### Surface energy, mean nearest-neighbour distance and work function across films with (11-20) faces

The table lists 10 films with (11-20) faces with their surface energy, mean nearest-neighbour distance and work function. I calculated all values with PBE in VASP.

| crystal | crystal structure | film | surface energy (J/m²) | mean nearest-neighbour distance (Å) | work function (eV) |
|---|---|---|---|---|---|
| LiCoO2(11-20) | R-3m | 4.3 Å | 2.04 | 1.886 | 4.442 |
| WSiC2(11-20) | R3m | 4.7 Å | 1.90 | 1.876 | 4.594 |
| CuPt(11-20) | R-3m | 6.8 Å | 1.84 | 2.595 | 4.661 |
| Cu(11-20) | hcp | 5.1 Å | 1.52 | 2.480 | 4.371 |
| CoNi2Si6(11-20) | P-3m1 | 7.6 Å | 1.34 | 2.321 | 4.866 |
| B3SbP2(11-20) | P3m1 | 5.1 Å | 1.25 | 1.974 | 5.362 |
| LiNiIO6(11-20) | P312 | 7.5 Å | 1.24 | 1.866 | 7.133 |
| Al(11-20) | hcp | 4.3 Å | 0.95 | 2.737 | 4.136 |
| InPdSn(11-20) | P3m1 | 6.8 Å | 0.57 | 2.686 | 4.194 |
| Pb2TeS(11-20) | R-3m | 6.7 Å | 0.46 | 2.968 | 4.409 |

For work function, the range runs from 4.136 eV for Al(11-20) up to 7.133 eV for LiNiIO6(11-20). On the whole, a larger mean nearest-neighbour distance mostly comes with a smaller work function here. CuPt(11-20) and LiCoO2(11-20) do not fit the tendency. With 2.595 Å against 1.886 Å, CuPt(11-20) has the larger mean nearest-neighbour distance, while its work function of 4.661 eV is larger than the 4.442 eV of LiCoO2(11-20). WSiC2(11-20) and LiNiIO6(11-20) share almost the same mean nearest-neighbour distance, at 1.876 Å and 1.866 Å, but their work function differs, 4.594 eV for WSiC2(11-20) and 7.133 eV for LiNiIO6(11-20).